The table lists the band gap and surface energy of 10 films with (110) faces, all calculated with PBEsol in VASP.

| crystal | crystal structure | film | band gap (eV) | surface energy (J/m²) |
|---|---|---|---|---|
| CsRbCl2(110) | P4/mmm | 13.5 Å | 4.6 | 0.10 |
| CdSe(110) | zinc blende | 8.6 Å | 1.4 | 0.33 |
| Mg2ZnSnO4(110) | I4mm | 6.5 Å | 1.8 | 0.47 |
| CuSn4(110) | Ccce | 8.3 Å | 0.0 | 0.53 |
| Cd2As2O7(110) | C2/m | 5.5 Å | 2.1 | 0.58 |
| Ga3AsP2(110) | Cmc2_1 | 7.6 Å | 1.6 | 0.71 |
| ScNi2Sb(110) | Heusler | 6.5 Å | 0.0 | 1.28 |
| Ti3Nb2N5(110) | I4/mmm | 8.6 Å | 0.0 | 1.39 |
| ZrCo2Sn(110) | Heusler | 4.4 Å | 0.0 | 1.66 |
| Ti2N(110) | I4_1/amd | 10.2 Å | 0.0 | 3.01 |

- On the whole, the band gap is smaller where the surface energy is higher.
- Cd2As2O7(110) and CdSe(110) do not fit the pattern. With 0.58 J/m², Cd2As2O7(110) has a higher surface energy than CdSe(110) with 0.33 J/m², yet the band gap of Cd2As2O7(110) (2.1 eV) is larger than that of CdSe(110) (1.4 eV).
- Another exception is found for Ga3AsP2(110) and CuSn4(110). The surface energy of Ga3AsP2(110) (0.71 J/m²) is higher than that of CuSn4(110) (0.53 J/m²), whereas the band gap of Ga3AsP2(110), at 1.6 eV, is larger than the 0.0 eV obtained for CuSn4(110).